Below are 13 crystals of the WC type with their lattice parameter c and density of states near the Fermi level, all computed at the AM05 level using VASP 6.6.1.

| crystal | c (Å) | DOS within 0.2 eV of the Fermi level (states/eV per atom) |
|---|---|---|
| SiC | 2.5581 | 0.3 |
| NbN | 2.8513 | 0.1 |
| NiPd | 4.1708 | 1.9 |
| MoC | 2.8024 | 0.2 |
| TiAl | 4.6224 | 1.2 |
| AlCu | 4.0523 | 0.2 |
| GaN | 2.6526 | 0.3 |
| MoP | 3.1675 | 0.4 |
| MoN | 2.8214 | 0.5 |
| CrN | 2.5708 | 0.7 |
| PtRu | 4.3590 | 1.4 |
| NiCu | 4.0912 | 0.9 |
| CoPd | 4.1813 | 1.0 |

As the density of states near the Fermi level rises, the lattice parameter c mostly rises too, though not in every case. Despite a density of states near the Fermi level of 0.7 states/eV per atom, higher than the 0.2 states/eV per atom of AlCu, CrN has a lattice parameter c of 2.5708 Å, which is smaller than the 4.0523 Å of AlCu. In this set, the lattice parameter c is largest for TiAl (4.6224 Å) and smallest for SiC (2.5581 Å).